# A table of shear modulus and basal-plane lattice thermal conductivity at 300 K for crystals of space group P3m1

Here we have 6 crystals of space group P3m1, and for each one the table lists the shear modulus and basal-plane lattice thermal conductivity at 300 K, all calculated with PET-OMat-S in UPET.

| crystal | shear modulus (GPa) | basal-plane lattice thermal conductivity at 300 K (W/(m K)) |
|---|---|---|
| Mg2ZnCdSe4 | 17.34 | 5.98 |
| ZnCdSeS | 20.77 | 10.00 |
| Mg2ZnCdO4 | 38.14 | 25.55 |
| AlGa2As2P | 41.07 | 31.64 |
| GaAlP2 | 47.18 | 51.24 |
| Al4AsP3 | 44.41 | 52.53 |

On the whole, basal-plane lattice thermal conductivity at 300 K and shear modulus go up together, in the sense that crystals whose basal-plane lattice thermal conductivity at 300 K is higher mostly have a higher shear modulus. Take Al4AsP3 and GaAlP2, though. The basal-plane lattice thermal conductivity at 300 K of Al4AsP3 is higher, 52.53 W/(m K) to 51.24 W/(m K), but its shear modulus, at 44.41 GPa, is lower than the 47.18 GPa of GaAlP2.

Nothing in the table has a shear modulus above that of GaAlP2, 47.18 GPa, or below that of Mg2ZnCdSe4, 17.34 GPa. If we take just the 3 crystals that contain cadmium, their shear modulus averages 25.42 GPa, against 44.22 GPa for the other crystals.